## On the lattice parameter a, minimum optical phonon frequency, formation energy and Fermi velocity of crystals of space group P4mm that contain molybdenum

Below are the lattice parameter a, minimum optical phonon frequency, formation energy and Fermi velocity of 12 crystals of space group P4mm that contain molybdenum. All values were calculated with PBEsol in the unnamed plane-wave code.

```
crystal	a (Å)	min. optical phonon at Γ (cm⁻¹)	formation energy (eV/atom)	mean Fermi velocity (×10⁵ m/s)
CoCu2Mo	2.65	144.53	0.14	3.2
PtRhMo2	2.72	79.81	-0.17	4.9
AlNiRuMo	2.80	158.45	-0.31	3.7
AlRhRuMo	2.84	142.64	-0.47	5.0
TiTaMo2	3.14	122.98	-0.09	4.5
TiCu2Mo	3.14	130.51	0.09	2.1
NbAlRhMo	3.16	67.17	-0.35	2.8
TaW2Mo	3.17	120.74	-0.11	7.5
CuIrMo2	3.18	45.59	0.16	2.2
TiAlWMo	3.20	177.34	-0.20	2.9
CuPtMo2	3.21	104.53	0.03	2.8
TiMoGe2	3.36	132.46	-0.36	5.1
```

The minimum optical phonon frequency and the lattice parameter a did not appear to be related in any clear way here. At the top of the range in lattice parameter a stood TiMoGe2 with 3.36 Å, and at the bottom CoCu2Mo with 2.65 Å.

Calculations of this kind do not tell whether every crystal here can be made. Some of them exist only on paper.